Listed: ionisation energy, electron affinity and band gap of 14 films with (11-20) faces. All values were calculated with PBE+D3(BJ) in SIESTA. The calculations used structures previously relaxed with PBE.

```
crystal,crystal structure,film,ionisation energy (eV),electron affinity (eV),band gap (eV)
LaAgO2(11-20),P6_3/mmc,9.6 Å,3.9,1.49,2.39
Mg3ZnO4(11-20),R-3m,7.6 Å,4.3,2.99,1.32
In4SbAs3(11-20),P3m1,11.1 Å,4.7,4.03,0.68
MgZnO2(11-20),R-3m,6.1 Å,4.7,3.80,0.93
SiSnC2(11-20),P3m1,6.7 Å,4.9,4.20,0.72
AlGa2As2P(11-20),P3m1,8.0 Å,5.1,3.93,1.22
MgHgTeSe(11-20),R3m,13.5 Å,5.1,3.94,1.21
Al3GaAs3P(11-20),R3m,8.0 Å,5.2,4.01,1.22
AlIn4As3P2(11-20),R3m,4.2 Å,5.2,3.37,1.87
AlGa2B2P5(11-20),R3m,7.2 Å,5.3,4.29,0.96
ZnCdTe2(11-20),P3m1,9.0 Å,5.3,3.39,1.95
Mg2ZnTe2S(11-20),P3m1,4.3 Å,5.7,2.98,2.74
ZnS(11-20),R3m,5.8 Å,6.0,2.99,3.03
Zn2SeS(11-20),P3m1,7.9 Å,6.1,3.48,2.63
```

A larger band gap tends to go with a smaller electron affinity, though not in every case. An exception is Zn2SeS(11-20): its band gap is larger than that of Mg3ZnO4(11-20) (2.63 eV against 1.32 eV), yet its electron affinity is larger (3.48 eV against 2.99 eV). The tendency is also not followed by Al3GaAs3P(11-20) when compared with MgZnO2(11-20). Although a larger band gap is recorded for Al3GaAs3P(11-20) (1.22 eV, against 0.93 eV for MgZnO2(11-20)), its electron affinity of 4.01 eV is larger than that of MgZnO2(11-20), which is 3.80 eV. Mean band gap: 2.80 eV for the 3 crystals that contain sulfur, 1.32 eV for all others.